Let's start with the table. It has 7 crystals that contain titanium, and the band gap, effective electron mass and effective hole mass for each come from calculations with SCAN in VASP. Before these calculations, the crystal structures had already been relaxed with r2SCAN.

| crystal | band gap (eV) | electron mass (mₑ) | hole mass (mₑ) |
|---|---|---|---|
| TiSiO4 (P-3m1) | 3.692 | 1.3 | 1.2 |
| CsKTiAg2Te4 (Pma2) | 1.067 | 1.0 | 0.4 |
| Ti4PdPt3Sn4 (P-43m) | 0.922 | 1.4 | 0.7 |
| TiSi2Ge4SnO16 (Pmm2) | 2.191 | 1.3 | 1.4 |
| HfTiSe4 (P2_1) | 0.312 | 0.8 | 0.3 |
| Sr2TiPbO6 (P4/mmm) | 0.540 | 0.2 | 0.5 |
| TiSiGe2O8 (Pmmn) | 2.173 | 1.1 | 1.5 |

Among these crystals, TiSiO4 has the largest band gap, 3.692 eV, while HfTiSe4 has the smallest, 0.312 eV. Now compare effective hole mass with band gap: crystals with a larger effective hole mass mostly have a larger band gap too. Not every crystal fits, though. TiSiGe2O8 has an effective hole mass of 1.5 mₑ against 1.2 mₑ for TiSiO4, but its band gap, at 2.173 eV, is smaller than the 3.692 eV of TiSiO4.